**Computed bulk modulus and volume per atom across crystals that contain sulfur**

Calculations with LDA in CP2K 2026.2 give the bulk modulus and volume per atom shown here. The set holds 20 crystals that contain sulfur.

| crystal | bulk modulus (GPa) | volume per atom (Å³) |
|---|---|---|
| CdCoSb2S2 (Pm) | 90.47 | 20.03 |
| PbSnS2 (P4/mmm) | 66.38 | 23.76 |
| Pb3Se2S (Immm) | 60.94 | 26.19 |
| CdHgTeS (Pmm2) | 53.87 | 28.90 |
| In4Te2SeS (P3m1) | 29.85 | 30.53 |
| Cd2TeS (R-3m) | 72.00 | 22.97 |
| AgGaS2 (I-42d) | 79.30 | 20.47 |
| In4Se3S (P3m1) | 30.32 | 27.61 |
| Cd3HgTe2SeS (P3m1) | 50.67 | 29.77 |
| Ge3Te2S (I4/mmm) | 60.99 | 23.29 |
| Mg3SeS2 (I-4m2) | 55.23 | 23.54 |
| Bi4Te4SeS (P2/m) | 39.60 | 30.70 |
| As2Te2S (R-3m) | 41.96 | 24.48 |
| Zn2CdSeS2 (I-4m2) | 73.40 | 21.54 |
| Al4TeSe2S (R3m) | 31.10 | 24.55 |
| SnPb2TeS2 (C2/c) | 55.41 | 26.54 |
| Ga4SeS3 (Cm) | 36.48 | 21.35 |
| Zn2Hg2SeS3 (P3m1) | 68.65 | 22.30 |
| HgS (zinc blende) | 65.02 | 24.79 |
| ZrSiS (P4/nmm) | 149.74 | 16.21 |

The highest bulk modulus belongs to ZrSiS (149.74 GPa). The lowest bulk modulus belongs to In4Te2SeS (29.85 GPa). As a rule, a larger volume per atom goes with a lower bulk modulus. Some crystals may not follow it. Not every crystal fits. HgS has a larger volume per atom than Ga4SeS3 (24.79 Å³ against 21.35 Å³), but a higher bulk modulus (65.02 GPa against 36.48 GPa). Another case goes against the trend. Compare CdHgTeS with Al4TeSe2S. For volume per atom, CdHgTeS leads with 28.90 Å³, while Al4TeSe2S has 24.55 Å³. For bulk modulus, the order does not follow: CdHgTeS has 53.87 GPa, Al4TeSe2S has 31.10 GPa, so the value for CdHgTeS is higher. A mean bulk modulus of 47.62 GPa holds for the 10 crystals that contain selenium. The remaining crystals average 73.51 GPa.

Volumes from LDA are usually slightly smaller than measured ones. So the densities come out slightly too high.